**Minimum optical phonon frequency, transverse speed of sound and elastic constant C33 across a set of crystals that contain beryllium**

Each row of the table is one of 13 crystals that contain beryllium. The columns hold minimum optical phonon frequency, transverse speed of sound and elastic constant C33. These were obtained from calculations with PBE in the unnamed code.

```json
[
  {"crystal": "MgBe3O4 (I-42m)", "min. optical phonon at Γ (cm⁻¹)": 338.10, "transverse speed of sound (km/s)": 5.81, "C33 (GPa)": 232.59},
  {"crystal": "Be3CoO4 (I-42m)", "min. optical phonon at Γ (cm⁻¹)": 241.40, "transverse speed of sound (km/s)": 5.12, "C33 (GPa)": 254.56},
  {"crystal": "CaBe3O4 (I-42m)", "min. optical phonon at Γ (cm⁻¹)": 240.65, "transverse speed of sound (km/s)": 4.31, "C33 (GPa)": 132.52},
  {"crystal": "Be3HgO4 (I-42m)", "min. optical phonon at Γ (cm⁻¹)": 142.07, "transverse speed of sound (km/s)": 3.39, "C33 (GPa)": 209.16},
  {"crystal": "ZnBe3Se3S (R3m)", "min. optical phonon at Γ (cm⁻¹)": 108.49, "transverse speed of sound (km/s)": 3.33, "C33 (GPa)": 151.06},
  {"crystal": "BaBe3O4 (P-62c)", "min. optical phonon at Γ (cm⁻¹)": 86.23, "transverse speed of sound (km/s)": 4.20, "C33 (GPa)": 261.06},
  {"crystal": "ZnBeTeSe (P3m1)", "min. optical phonon at Γ (cm⁻¹)": 60.50, "transverse speed of sound (km/s)": 2.54, "C33 (GPa)": 126.74},
  {"crystal": "ZnBe3Te2S2 (R3m)", "min. optical phonon at Γ (cm⁻¹)": 56.93, "transverse speed of sound (km/s)": 3.10, "C33 (GPa)": 140.20},
  {"crystal": "BeCd2Se2S (I-4m2)", "min. optical phonon at Γ (cm⁻¹)": 47.31, "transverse speed of sound (km/s)": 2.16, "C33 (GPa)": 85.90},
  {"crystal": "Zn3Be2Te3Se2 (R3m)", "min. optical phonon at Γ (cm⁻¹)": 34.35, "transverse speed of sound (km/s)": 2.33, "C33 (GPa)": 111.49},
  {"crystal": "Be2CdHgS4 (P3m1)", "min. optical phonon at Γ (cm⁻¹)": 33.31, "transverse speed of sound (km/s)": 2.40, "C33 (GPa)": 166.26},
  {"crystal": "Be3PbO4 (P-62c)", "min. optical phonon at Γ (cm⁻¹)": 24.49, "transverse speed of sound (km/s)": 3.37, "C33 (GPa)": 256.54},
  {"crystal": "Be3Cd3Se5S (P3m1)", "min. optical phonon at Γ (cm⁻¹)": 23.14, "transverse speed of sound (km/s)": 2.17, "C33 (GPa)": 135.99}
]
```

As a rule, the minimum optical phonon frequency is higher in crystals whose transverse speed of sound is higher. The tendency does not hold for every pair. For Be3PbO4, the transverse speed of sound is higher than for ZnBeTeSe (3.37 km/s and 2.54 km/s), but the minimum optical phonon frequency is lower (24.49 cm⁻¹ and 60.50 cm⁻¹). A further exception concerns Be2CdHgS4 and BeCd2Se2S. Of the two, Be2CdHgS4 has the higher transverse speed of sound: 2.40 km/s compared with 2.16 km/s. Yet the minimum optical phonon frequency of Be2CdHgS4 is lower than that of BeCd2Se2S: 33.31 cm⁻¹ compared with 47.31 cm⁻¹. Averaged over the 6 crystals that contain oxygen, the minimum optical phonon frequency is 178.82 cm⁻¹. Averaged over the others, it is 52.00 cm⁻¹.